**Point defects in crystals that contain cobalt: calculated outward shift of the neighbours, maximum atomic spin moment and defect formation energy**

This table gives the outward shift of the neighbours, maximum atomic spin moment and defect formation energy for 12 point defects in crystals that contain cobalt. The values come from calculations with PBEsol, done in the unnamed plane-wave code.

<table>
<tr><th>crystal</th><th>crystal structure</th><th>defect</th><th>mean outward shift of neighbours (Å)</th><th>max. spin moment of an atom (μB)</th><th>defect formation energy (eV)</th></tr>
<tr><td>CoF2</td><td>P4_2/mnm</td><td>F vacancy, −1.6% biaxial strain in the (001) plane, cell of 23 atoms</td><td>-0.059</td><td>2.50</td><td>4.45</td></tr>
<tr><td>CoCuPt2</td><td>Pmmm</td><td>Pt vacancy, cell of 31 atoms</td><td>-0.051</td><td>2.02</td><td>2.12</td></tr>
<tr><td>Fe4Co3Rh</td><td>P4/mmm</td><td>Co vacancy (site 3 of 3), cell of 31 atoms</td><td>-0.071</td><td>2.86</td><td>1.82</td></tr>
<tr><td>AlCo</td><td>C2/m</td><td>Al-on-Co antisite, cell of 36 atoms</td><td>0.044</td><td>0.39</td><td>-0.30</td></tr>
<tr><td>Th2Co17</td><td>R-3m</td><td>Th vacancy, cell of 37 atoms</td><td>-0.025</td><td>1.79</td><td>4.54</td></tr>
<tr><td>Al2Co3GeO8</td><td>Imm2</td><td>Co vacancy (4-fold site), cell of 27 atoms</td><td>0.110</td><td>2.16</td><td>0.17</td></tr>
<tr><td>Fe2CoNi4Pd</td><td>Pmmm</td><td>Ni vacancy (site 1 of 3), cell of 31 atoms</td><td>-0.018</td><td>2.88</td><td>1.97</td></tr>
<tr><td>CoNiCu</td><td>P3m1</td><td>Co vacancy, cell of 26 atoms</td><td>-0.021</td><td>1.68</td><td>1.66</td></tr>
<tr><td>FeCoNi6</td><td>P4/mmm</td><td>Co-on-Ni antisite (next to 4 Fe and 8 Ni), cell of 32 atoms</td><td>-0.004</td><td>2.77</td><td>0.02</td></tr>
<tr><td>AlCoNiCu</td><td>I-4m2</td><td>Ni vacancy, cell of 31 atoms</td><td>-0.013</td><td>0.74</td><td>1.36</td></tr>
<tr><td>LiCo2</td><td>P6_3/mmc</td><td>Co vacancy (site 1 of 2), cell of 35 atoms</td><td>-0.052</td><td>1.76</td><td>1.59</td></tr>
<tr><td>CoAg</td><td>R-3m</td><td>Co vacancy, cell of 31 atoms</td><td>0.039</td><td>1.83</td><td>0.63</td></tr>
</table>

At the top of the range in defect formation energy stands the Th vacancy in Th2Co17, with 4.54 eV. At the bottom stands the Al-on-Co antisite in AlCo, with -0.30 eV. The outward shift of the neighbours and the defect formation energy tend to move in opposite directions. Where the outward shift of the neighbours is larger, the defect formation energy is mostly lower. Compare the Th vacancy in Th2Co17 with the Co vacancy in Fe4Co3Rh. The outward shift of the neighbours is larger for the Th vacancy in Th2Co17 (-0.025 Å) than for the Co vacancy in Fe4Co3Rh (-0.071 Å). Still, the defect formation energy of the Th vacancy in Th2Co17 is higher, at 4.54 eV against 1.82 eV. The Ni vacancy in Fe2CoNi4Pd and the Co vacancy in LiCo2 also depart from the trend. With -0.018 Å, the Ni vacancy in Fe2CoNi4Pd has a larger outward shift of the neighbours than the Co vacancy in LiCo2, which has -0.052 Å. The defect formation energy of the Ni vacancy in Fe2CoNi4Pd (1.97 eV) is still higher than the defect formation energy of the Co vacancy in LiCo2 (1.59 eV). The mean defect formation energy is 0.41 eV for the 3 crystals that contain aluminium. It is 2.09 eV for the remaining crystals.

All defects here carry no charge. The energies refer to exchange of atoms with the pure elements.